The table lists the lattice parameter a and formation energy of 8 crystals with the spinel structure that contain sulfur, calculated with MACE-MPA-0 in MACE.

\begin{tabular}{lrr}
\hline
crystal & a (Å) & formation energy (eV/atom) \\
\hline
Y2CdS4 & 11.3347 & -1.68 \\
La2CdS4 & 11.7897 & -1.66 \\
Sc2CdS4 & 10.8540 & -1.57 \\
ZnAl2S4 & 10.0988 & -1.03 \\
Cr2HgS4 & 10.3542 & -0.56 \\
In2HgS4 & 11.0302 & -0.46 \\
Co2CuS4 & 9.5045 & -0.41 \\
FeNi2S4 & 9.3724 & -0.38 \\
\hline
\end{tabular}

FeNi2S4 has the highest formation energy in the table (-0.38 eV/atom) and Y2CdS4 the lowest (-1.68 eV/atom). Where the lattice parameter a is larger, the formation energy is mostly lower. In2HgS4 and ZnAl2S4 go against this: In2HgS4 has the larger lattice parameter a (11.0302 Å against 10.0988 Å), yet its formation energy is higher (-0.46 eV/atom against -1.03 eV/atom). Averaged over the 3 crystals that contain cadmium, the formation energy is -1.64 eV/atom, against -0.57 eV/atom for the rest. The series Sc2CdS4 -1.57 eV/atom, Y2CdS4 -1.68 eV/atom, La2CdS4 -1.66 eV/atom varies one element down a group, yet the formation energy shows no steady trend.